**Bulk modulus and band gap for a set of crystals that contain indium**

This table holds calculated values for 18 crystals that contain indium. It gives their bulk modulus and band gap. r2SCAN in VASP was used.

```
crystal     structure  bulk modulus (GPa)  band gap (eV)
TiIn           P4/mmm               106.1          0.000
In2BiP          P-4m2                48.4          0.000
InNi        CsCl type               137.5          0.000
GaIn3As4        Pm-3m                74.7          0.000
GaInSe2        P4/mmm                61.6          0.000
In2BiSb         P-4m2                39.8          0.000
Ga2In5Sb7         R3m                45.3          0.000
CuInS2          P-4m2                74.2          0.350
GaInAg2Te4        I-4                44.1          0.636
YGa2InN4         P2/m               187.7          0.668
Sc2InN3        I4/mmm               202.0          0.950
Ga2InP3         I-4m2                80.6          1.613
AlIn2N3         P-3m1               209.2          1.651
ScInN2         Pmn2_1               143.3          1.871
Al2GaInP4       P-4m2                84.0          1.888
AlInO2           I4mm               116.2          2.917
NbInO4           P2/c               182.2          3.748
InB3N4          P-43m               279.6          3.865
```

The largest value of the bulk modulus is 279.6 GPa, for InB3N4. The smallest is 39.8 GPa, for In2BiSb. The bulk modulus and the band gap tend to rise together. A higher bulk modulus mostly goes with a larger band gap. TiIn is an exception. Its bulk modulus is higher than that of GaInAg2Te4 (106.1 GPa against 44.1 GPa). But its band gap is smaller: 0.000 eV against 0.636 eV. The 5 crystals that contain nitrogen have a mean bulk modulus of 204.4 GPa. The others have a mean of 84.2 GPa. These calculations do not show whether all of these crystals can be made. Some exist only on paper.